This brief covers 9 crystals that contain phosphorus. Their minimum direct gaps, as listed in the table, were calculated with SCAN in VASP. The geometries were not optimised in these runs but taken from relaxations performed with r2SCAN. The mean atomic mass is not a calculated result but follows directly from the chemical formula.

```
crystal    structure  mean atomic mass (u)  minimum direct gap (eV)
Ag3PO4         P-43n                 52.32                      0.6
GaIn5P6        P-4m2                 69.14                      1.0
Al2PN             Cm                 24.74                      1.1
Al3BAsP3        Pmm2                 32.45                      1.1
SnP2H5CI3       Amm2                 48.20                      1.5
Al3InAsP3       Pmm2                 45.45                      1.9
B6P             R-3m                 13.69                      2.9
B3AsP2          P3m1                 28.22                      3.0
AlPO4            I-4                 20.33                      6.4
```

- Among the crystals listed, AlPO4 has the largest minimum direct gap (6.4 eV) and Ag3PO4 the smallest (0.6 eV).
- The table shows minimum direct gap and mean atomic mass moving in opposite directions: where the minimum direct gap is larger, the mean atomic mass is mostly lower.
- The tendency does not hold for Al3InAsP3 and Al2PN. Although Al3InAsP3 has a larger minimum direct gap (1.9 eV, against 1.1 eV for Al2PN), its mean atomic mass of 45.45 u is higher than the 24.74 u of Al2PN.